Calculations with UPET 0.3.1 at the PET-OMAD-S level yielded the mean nearest-neighbour distance and surface energy reported below for 11 films that contain germanium.

| crystal | crystal structure | film | mean nearest-neighbour distance (Å) | surface energy (J/m²) |
|---|---|---|---|---|
| NbCrGe(10-10) | P-62m | 5.8 Å | 2.510 | 2.6 |
| W3Si4Ge2(010) | Fmm2 | 13.9 Å | 2.556 | 1.8 |
| SnGeSiC(11-20) | R3m | 3.7 Å | 2.002 | 1.0 |
| ScAuGe(100) | P4/nmm | 4.8 Å | 2.675 | 0.8 |
| SiGe6C(11-20) | P3m1 | 7.6 Å | 2.242 | 0.8 |
| Si2Ge3C(11-20) | P3m1 | 3.7 Å | 2.106 | 0.8 |
| SiGe2Pb(100) | Pmn2_1 | 10.5 Å | 2.479 | 0.8 |
| SiGe2C(11-20) | P3m1 | 3.6 Å | 1.984 | 0.7 |
| GeO2(0001) | P3_221 | 9.6 Å | 1.743 | 0.7 |
| Mg2Ge(111) | antifluorite | 7.3 Å | 2.716 | 0.6 |
| Ca2Ge2Te3Se3(010) | Cm | 4.8 Å | 2.627 | 0.3 |

The data do not reveal a clear dependence of the mean nearest-neighbour distance on the surface energy.